This table contains band gap and electron affinity of 10 films with (11-20) faces, computed at the PBE level with ABINIT.

| crystal | crystal structure | film | band gap (eV) | electron affinity (eV) |
|---|---|---|---|---|
| BaSnF6(11-20) | R-3 | 3.8 Å | 5.506 | 3.52 |
| Al2O3(11-20) | R-3 | 9.7 Å | 3.701 | 3.65 |
| YBiO3(11-20) | P3m1 | 3.8 Å | 3.285 | 2.10 |
| AlH3(11-20) | R-3c | 4.5 Å | 3.030 | 3.39 |
| AlP(11-20) | wurtzite | 3.9 Å | 2.223 | 3.76 |
| Al5As2P3(11-20) | R3m | 4.0 Å | 2.145 | 3.73 |
| GaAlP2(11-20) | P3m1 | 3.9 Å | 2.104 | 3.77 |
| Zn2Cd2HgS5(11-20) | R3m | 8.1 Å | 1.507 | 4.45 |
| Mg2AsI(11-20) | R3m | 6.7 Å | 1.373 | 3.55 |
| ZnCdHgSe3(11-20) | P3m1 | 8.6 Å | 1.099 | 4.51 |

- BaSnF6(11-20) shows the largest band gap of the table and ZnCdHgSe3(11-20) the smallest.
- Where the band gap is larger, the electron affinity is usually smaller.
- Not all crystals follow this pattern. For AlP(11-20), the band gap is 2.223 eV and thus larger than the 1.373 eV of Mg2AsI(11-20), while the electron affinity of AlP(11-20) (3.76 eV) is larger than that of Mg2AsI(11-20) (3.55 eV).